Using VASP and optB86b-vdW, we calculated the density of states near the Fermi level and density for 16 crystals of space group P-3m1, and the table shows the results. Mean atomic masses need no calculations of this kind, since the formula fixes them.

| crystal | mean atomic mass (u) | DOS within 0.2 eV of the Fermi level (states/eV per atom) | density (g/cm³) |
|---|---|---|---|
| ZrTa | 136 | 1.55 | 11.19 |
| AgPtSn2 | 135 | 0.39 | 10.31 |
| GaAg3 | 98 | 0.29 | 9.59 |
| Ag3Sn | 111 | 0.30 | 9.48 |
| TiMoN2 | 43 | 0.30 | 7.30 |
| Zr3C2N | 52 | 0.18 | 6.82 |
| AlMoN2 | 38 | 0.29 | 6.79 |
| NbSeS | 68 | 0.91 | 5.43 |
| CaZn2Sb2 | 83 | 0.05 | 5.41 |
| TiNbAlC | 45 | 0.31 | 5.24 |
| Ti3C2N | 30 | 0.24 | 5.09 |
| SrSi2Sn2 | 76 | 0.26 | 4.74 |
| Y3Mg2Sn | 72 | 0.73 | 4.61 |
| SrZn2Si2 | 55 | 0.55 | 4.19 |
| AlBP2 | 25 | 0.29 | 2.97 |
| AlBN2 | 16 | 0.38 | 2.54 |

ZrTa has the highest density in the table, at 11.19 g/cm³, and AlBN2 the lowest, at 2.54 g/cm³. Crystals with a higher density tend to have a higher mean atomic mass as well, though not in every case. Compare TiMoN2 with SrSi2Sn2. TiMoN2 has a higher density, 7.30 g/cm³ against 4.74 g/cm³, and still its mean atomic mass, at 43 u, is lower than that of SrSi2Sn2, at 76 u. Despite its heavier atoms, SrSi2Sn2 falls behind TiMoN2 in density. Each of its atoms occupies 26.7 Å³, against 9.8 Å³ in TiMoN2, and since density is mean atomic mass divided by volume per atom, this is the whole story. The same thing happens with AlMoN2 and Y3Mg2Sn. With 6.79 g/cm³, AlMoN2 has the higher density of the two (Y3Mg2Sn has 4.61 g/cm³), and still its mean atomic mass is lower, at 38 u against 72 u for Y3Mg2Sn. The heavier atoms of Y3Mg2Sn would, on their own, make it denser than AlMoN2. What turns this around is the volume per atom, 26.1 Å³ for Y3Mg2Sn and 9.2 Å³ for AlMoN2. Density is mean atomic mass divided by that volume, so Y3Mg2Sn ends up the less dense of the two.